### Lattice parameter a and density of states near the Fermi level of crystals of space group R-3m that contain nickel

Here you will find 6 crystals of space group R-3m that contain nickel, each with its lattice parameter a and density of states near the Fermi level as calculated in SIESTA at the vdW-DF-cx level.

```
crystal     a (Å)  DOS within 0.2 eV of the Fermi level (states/eV per atom)
Nb2NiIrSi2  3.892                                                      0.434
NiRuSi4     3.885                                                      0.351
CoNiSi4     3.802                                                      0.193
AlNiCu2     2.613                                                      0.611
ZnNi        2.604                                                      0.763
FeNi        2.480                                                      0.903
```

The largest lattice parameter a belongs to Nb2NiIrSi2, and the smallest to FeNi. A larger lattice parameter a tends to come with a lower density of states near the Fermi level in this table. Nb2NiIrSi2 and CoNiSi4 go against this: Nb2NiIrSi2 has a lattice parameter a of 3.892 Å and CoNiSi4 one of 3.802 Å, but the density of states near the Fermi level is 0.434 states/eV per atom for Nb2NiIrSi2 and 0.193 states/eV per atom for CoNiSi4, so that of Nb2NiIrSi2 is higher. Splitting the table helps here: 3 crystals contain silicon, with a mean lattice parameter a of 3.860 Å, against 2.566 Å for the others.